Table of band gaps for crystals that contain selenium

Calculated values (PBE+D3, VASP) of the band gaps for 8 crystals that contain selenium follow. Relaxation of the structures was done first, with PBE. Mean atomic mass comes from the formula alone, not from the calculations. Band gaps from PBE+D3 are usually smaller than measured ones.

```
crystal,structure,band gap (eV),mean atomic mass (u)
Li2Se,antifluorite,2.98,31.0
NaLiSe,half-Heusler,2.51,36.3
Zn2SeS,P-4m2,1.49,60.4
Ge2Se3S,C2,1.76,69.0
BaPSe3,P2_1/c,2.12,81.0
Cd5Se2S3,Cm,0.74,81.6
TeSe2,C2,0.60,95.2
MgHg4Te4Se,I-4,0.00,141.6
```

Crystals with a larger band gap mostly have a lower mean atomic mass. Compare BaPSe3 with Zn2SeS: band gap 2.12 eV against 1.49 eV, mean atomic mass 81.0 u against 60.4 u. The band gap of BaPSe3 is larger, yet its mean atomic mass is higher. Of all entries, Li2Se has the largest band gap, at 2.98 eV, and MgHg4Te4Se the smallest, at 0.00 eV.